Table of calculated volume per atom and density for crystals of space group P2_1/m

The table below lists the volume per atom and density of 15 crystals of space group P2_1/m, calculated at the LDA level with SIESTA 5.4.2. The column of mean atomic masses is derived from the formulas and is not a result of the calculations.

```
crystal   mean atomic mass (u)  volume per atom (Å³)  density (g/cm³)
BeGa2O4                  30.35                11.021              4.6
CoPdSi2                  55.38                12.675              7.3
CoPt3Si4                 94.56                13.815             11.4
Pd3Ir                   127.87                13.980             15.2
NiPtGe2                  99.76                14.498             11.4
PdPtSi2                  89.42                14.569             10.2
PbSeO3                   66.83                15.140              7.3
MgSnO2                   43.75                15.491              4.7
CdSnO2                   65.78                16.512              6.6
SnPb2O3                  96.85                18.590              8.7
ZrHfS4                   66.33                18.861              5.8
MoSnS4                   57.15                19.227              4.9
ZrPtSe4                 100.36                22.361              7.5
SnSeS                    76.58                22.987              5.5
SiGe2Sb4                 94.34                31.931              4.9
```

Across the table, the density generally follows the mean atomic mass: where the mean atomic mass is higher, the density is usually higher too. For SiGe2Sb4 and CoPdSi2 the tendency does not hold. With 94.34 u, the mean atomic mass of SiGe2Sb4 is higher than the 55.38 u of CoPdSi2, yet its density, 4.9 g/cm³, is lower than 7.3 g/cm³.

The atoms of SiGe2Sb4 take up more room than those of CoPdSi2 (31.931 Å³ against 12.675 Å³ per atom), and this outweighs their greater mass, so that SiGe2Sb4 is the less dense of the two. With mean atomic masses of 94.56 u and 94.34 u, CoPt3Si4 and SiGe2Sb4 are nearly alike in this respect, whereas their densities, 11.4 g/cm³ and 4.9 g/cm³, are clearly not.

It is usual for LDA to give slightly smaller volumes than measured, and therefore slightly higher densities.